Calculated minimum optical phonon frequency, bulk modulus, band gap and maximum zone-centre phonon frequency without LO shift of crystals of four elements

For 9 crystals of four elements, the minimum optical phonon frequency, bulk modulus, band gap and maximum zone-centre phonon frequency without LO shift were calculated with SOGGA, using VASP, and are collected in the table that follows.

\begin{tabular}{lrrrrr}
\hline
crystal & structure & min. optical phonon at Γ (cm⁻¹) & bulk modulus (GPa) & band gap (eV) & max. phonon at Γ, no LO shift (cm⁻¹) \\
\hline
YSc2InN4 & P4/mmm & -74.06 & 191.1 & 0.39 & 521 \\
AlGa2AsN2 & P3m1 & 55.87 & 115.3 & 0.00 & 640 \\
Al4SeC2S & I-4 & 152.91 & 113.1 & 1.25 & 764 \\
Ga2InAsN2 & P3m1 & 63.62 & 111.2 & 0.00 & 603 \\
Ga2SbAsN2 & P3m1 & 71.31 & 94.0 & 0.00 & 572 \\
In4SeC2S & I-4 & 63.36 & 84.7 & 0.51 & 622 \\
Zn2BeSeS2 & I-4m2 & 72.36 & 80.9 & 2.35 & 547 \\
MgZn2SeS2 & I-4m2 & 71.37 & 68.3 & 1.95 & 366 \\
Mg2AlCuSe4 & I-42m & 56.59 & 59.7 & 1.38 & 347 \\
\hline
\end{tabular}

Grouping the table, we obtain a mean band gap of 1.49 eV for the 5 crystals that contain selenium and of 0.10 eV for all others. A general tendency may be observed here: the larger the band gap, the lower, as a rule, the bulk modulus. One exception is YSc2InN4. Its band gap of 0.39 eV exceeds the 0.00 eV of Ga2InAsN2, while its bulk modulus, at 191.1 GPa, is higher than that of Ga2InAsN2, at 111.2 GPa. Consider, too, Al4SeC2S and Ga2SbAsN2. Here Al4SeC2S has the larger band gap, 1.25 eV against 0.00 eV, while its bulk modulus of 113.1 GPa is higher than that of Ga2SbAsN2 (94.0 GPa). The negative entries in the table are to be read as imaginary frequencies. A structure that shows such a frequency is not stable in the form considered. These calculations say nothing about whether all of the crystals can be made. Some are purely hypothetical and exist only on paper.